### Calculated values of mean nearest-neighbour distance, band gap, static permittivity and refractive index for crystals that contain bromine

The mean nearest-neighbour distance, band gap, static permittivity and refractive index of 9 crystals that contain bromine are listed in the table below. All values were calculated with r2SCAN in the unnamed plane-wave code.

```
crystal,structure,mean nearest-neighbour distance (Å),band gap (eV),static relative permittivity,long-wavelength refractive index
Ac2AsH2Br,P-3m1,2.7435,1.9,15.19,2.60
Ac2PH2Br,P-3m1,2.7205,2.0,15.26,2.55
Bi4IBr3O4,Pm,2.4725,2.6,26.89,2.45
Ac4BrCl3O4,I4mm,2.7551,4.9,13.44,1.96
Cs2PtBr6,Fm-3m,2.7899,1.6,5.66,1.89
Li2BrCl,P4/mmm,2.6493,6.4,38.70,1.74
CsMgBr3,P6_3/mmc,2.9077,4.9,7.78,1.71
K4Br3Cl,Im-3m,3.4031,5.0,9.08,1.63
KBr,rock salt,3.3045,5.1,4.83,1.56
```

The mean nearest-neighbour distance is largest for K4Br3Cl (3.4031 Å) and smallest for Bi4IBr3O4 (2.4725 Å). Crystals with a higher static permittivity tend to have a smaller mean nearest-neighbour distance. An exception to this tendency is provided by K4Br3Cl and Cs2PtBr6: K4Br3Cl has the higher static permittivity of the two (9.08 against 5.66), yet its mean nearest-neighbour distance (3.4031 Å) is larger than that of Cs2PtBr6 (2.7899 Å).